Table of bulk modulus, Poisson's ratio, maximum zone-centre phonon frequency without LO shift and longitudinal speed of sound for crystals that contain titanium

Listed below are 9 crystals that contain titanium with their bulk modulus, Poisson's ratio, maximum zone-centre phonon frequency without LO shift and longitudinal speed of sound. All values were computed with MACE-MPA-0 using MACE.

```
crystal      structure  bulk modulus (GPa)  Poisson's ratio  max. phonon at Γ, no LO shift (cm⁻¹)  longitudinal speed of sound (km/s)
Ti3NbC4           R-3m                 281           0.2156                                708.29                               9.816
Ti3Nb2C2N3        Imm2                 280           0.2614                                624.11                               8.790
ZrTiMo2N4         P3m1                 326           0.2991                                593.06                               8.320
CaMgTi2P4       P4/mmm                  82           0.2570                                422.00                               6.679
TiRuWN3             Pm                 214           0.3400                                508.05                               5.552
TiMnGa2           Pmmm                 114           0.2835                                256.09                               5.283
TiTaPb2O6        Fm-3m                 157           0.3194                                652.44                               5.129
Ti3Ta2CuRh4       P4mm                 193           0.3614                                267.93                               5.034
Ba2TiTe4        I4/mmm                  36           0.3126                                164.79                               3.244
```

A higher Poisson's ratio mostly goes with a lower longitudinal speed of sound in these crystals. Counter to this, TiRuWN3 combines a higher Poisson's ratio than Ba2TiTe4 (0.3400 against 0.3126) with a higher longitudinal speed of sound (5.552 km/s against 3.244 km/s). Of the crystals listed, Ti3Ta2CuRh4 has the highest Poisson's ratio (0.3614) and Ti3NbC4 the lowest (0.2156). Such calculations leave open whether all of these crystals can be made. A part of them exists only on paper.